### Densities of states near the Fermi level of crystals of four elements

For 15 crystals of four elements, I calculated densities of states near the Fermi level with r2SCAN in the unnamed code, and the table collects them. Before these runs, all structures were relaxed with PBEsol. Unlike the other columns, the mean atomic mass follows from the formula alone.

```
crystal             mean atomic mass (u)  DOS within 0.2 eV of the Fermi level (states/eV per atom)
CoNiIrSi6 (Imm2)                      53                                                      0.226
BaCaRu2O6 (Pm)                        48                                                      0.241
Li3Cu3AsP (P3m1)                      40                                                      0.052
BaZnGaPt (R3m)                       117                                                      0.444
InB2PN2 (Imm2)                        33                                                      0.080
Mn3FeNi3Pt (P-4m2)                    74                                                      0.542
La2AlFeO6 (P4/mmm)                    46                                                      0.153
TiNbAl2Ru4 (R-3m)                     75                                                      0.531
Al2RuBiO6 (R3)                        46                                                      0.378
InGeSbTe4 (I-4m2)                    117                                                      0.317
Ba2ZnCoS4 (P4/mmm)                    66                                                      0.314
MgAu2Sn2Pb (R3m)                     144                                                      0.403
Zr3Ta2CN4 (I4/mmm)                    70                                                      0.288
LaYV2O6 (P-3m1)                       43                                                      0.358
LaYCo2O6 (P-3m1)                      44                                                      0.173
```

The highest density of states near the Fermi level in the table belongs to Mn3FeNi3Pt at 0.542 states/eV per atom, and the lowest to Li3Cu3AsP at 0.052 states/eV per atom. By and large, the mean atomic mass is higher for crystals whose density of states near the Fermi level is higher. Not every crystal follows the trend. For LaYV2O6 the density of states near the Fermi level is 0.358 states/eV per atom, higher than the 0.226 states/eV per atom of CoNiIrSi6, and still its mean atomic mass (43 u) is lower than that of CoNiIrSi6 (53 u). The same thing happens with Al2RuBiO6 and Zr3Ta2CN4. Although Al2RuBiO6 has a higher density of states near the Fermi level (0.378 states/eV per atom vs. 0.288 states/eV per atom), its mean atomic mass is lower, with 46 u for Al2RuBiO6 against 70 u for Zr3Ta2CN4. Take InGeSbTe4 and Ba2ZnCoS4: almost equal in density of states near the Fermi level, at 0.317 states/eV per atom and 0.314 states/eV per atom, but clearly apart in mean atomic mass, at 117 u and 66 u.